Below are the lattice parameter a, formation energy and band gap for 11 crystals of space group P4mm that contain oxygen. I obtained every value from optB88-vdW calculations run in SIESTA.

```
crystal    a (Å)  formation energy (eV/atom)  band gap (eV)
Ba2HfTiO6   5.78                      −3.700            2.4
Ba2ZrTiO6   5.80                      −3.671            2.3
BaCaTi2O6   3.94                      −3.531            1.8
LuScCl2O2   3.69                      −3.330            3.8
LuScBr2O2   3.70                      −3.212            3.3
CaTi2PbO6   3.90                      −3.081            2.0
CaTi2SnO6   3.85                      −3.051            1.4
Ba2TiSnO6   5.78                      −3.039            1.9
LuScI2O2    3.81                      −3.033            1.9
KNbO3       4.01                      −2.885            1.4
Ba2TiPbO6   5.87                      −2.772            0.5
```

Broadly, a crystal with a higher formation energy has a smaller band gap in these results. The trend does not hold for CaTi2PbO6 and BaCaTi2O6. Although the formation energy of CaTi2PbO6 is higher (−3.081 eV/atom compared with −3.531 eV/atom), its band gap of 2.0 eV is larger than the 1.8 eV of BaCaTi2O6.

For the 3 entries that contain lutetium, I get a mean band gap of 3.0 eV. The other crystals give a mean of 1.7 eV. Of the crystals in the table, LuScCl2O2 has the largest band gap (3.8 eV) and Ba2TiPbO6 the smallest band gap (0.5 eV). In the series LuScCl2O2 3.8 eV, LuScBr2O2 3.3 eV, LuScI2O2 1.9 eV, only one element changes, moving down a group, and the band gap falls at each step.